### Calculated volume per atom and density for crystals of two elements

Calculated values of the volume per atom and density for 8 crystals of two elements are collected in the table. The calculations used PBE in the unnamed code. The mean atomic mass is not a result of the calculations. It follows directly from the formula.

| crystal | volume per atom (Å³) | mean atomic mass (u) | density (g/cm³) |
|---|---|---|---|
| CsBe3 (Cu3Au type) | 24.85 | 39.99 | 2.67 |
| Al4N3 (R-3m) | 9.56 | 21.42 | 3.72 |
| Be4Se3 (P6/mmm) | 16.51 | 38.99 | 3.92 |
| GaSi (Pnma) | 17.75 | 48.90 | 4.58 |
| SrO (P4/nmm) | 18.10 | 51.81 | 4.75 |
| La3Zr (Fm-3m) | 32.05 | 126.99 | 6.58 |
| TaN (P3m1) | 21.53 | 97.48 | 7.52 |
| RbRe2 (P6/mmm) | 30.39 | 152.63 | 8.34 |

On the whole, the volume per atom is larger where the mean atomic mass is higher. SrO goes against this tendency. Its mean atomic mass is higher than that of CsBe3 (51.81 u against 39.99 u), yet its volume per atom, 18.10 Å³, is smaller than the 24.85 Å³ of CsBe3.